# Gap between filled and empty levels and maximum atomic spin moment of point defects in crystals that contain oxygen

For 15 point defects in crystals that contain oxygen the table gives gap between filled and empty levels and maximum atomic spin moment, each value calculated at the r2SCAN+rVV10 level with VASP. The geometries used here come from an earlier relaxation with PBE.

| crystal | crystal structure | defect | gap between filled and empty levels (eV) | max. spin moment of an atom (μB) |
|---|---|---|---|---|
| LaVO4 | I4_1/amd | Sn-doped, cell of 36 atoms | 0.00 | 0.1 |
| Y2Hf2O7 | Fd-3m | In-doped, cell of 44 atoms | 0.00 | 0.1 |
| LiTaO3 | Cmcm | Li vacancy, cell of 29 atoms | 0.00 | 0.2 |
| Ba2MgWO6 | Fm-3m | Ba vacancy, cell of 29 atoms | 0.00 | 0.2 |
| AlInO3 | R32 | Pb-doped, cell of 40 atoms | 0.02 | 0.2 |
| YScB2O6 | R-3 | Y vacancy, cell of 39 atoms | 0.00 | 0.3 |
| TiSiO4 | Cmmm | Nb-doped, cell of 24 atoms | 0.00 | 0.3 |
| NbSi2BiO8 | I-4m2 | V-doped, cell of 36 atoms | 0.06 | 0.4 |
| TiWBi2O8 | C2 | Bi vacancy (site 1 of 2), cell of 23 atoms | 0.63 | 0.5 |
| AlInCu2O4 | C2/m | 25% Pd | 0.15 | 0.5 |
| Li8HfO6 | R-3 | 8.33% N | 1.31 | 0.5 |
| Li5CuSO2 | P4/mmm | N-doped, cell of 36 atoms | 0.00 | 0.5 |
| Si3GeO8 | P2/m | 6.25% N | 1.42 | 0.6 |
| TaNO | P2_1/c | Mo-doped, cell of 24 atoms | 0.25 | 0.8 |
| NiCO3 | R-3c | Co-doped, cell of 40 atoms | 1.80 | 2.7 |

There is a tendency here: where the gap between filled and empty levels is larger, the maximum atomic spin moment is usually larger too. An exception is Pb-doped AlInO3: its gap between filled and empty levels is larger than that of N-doped Li5CuSO2 (0.02 eV against 0.00 eV), yet its maximum atomic spin moment is smaller (0.2 μB against 0.5 μB). We see the same kind of exception again with Li8HfO6 with 8.33% N and Mo-doped TaNO. Here Li8HfO6 with 8.33% N has the larger gap between filled and empty levels, 1.31 eV against 0.25 eV for Mo-doped TaNO, so you might expect its maximum atomic spin moment to follow, but the maximum atomic spin moment of Li8HfO6 with 8.33% N is smaller, at 0.5 μB compared with 0.8 μB.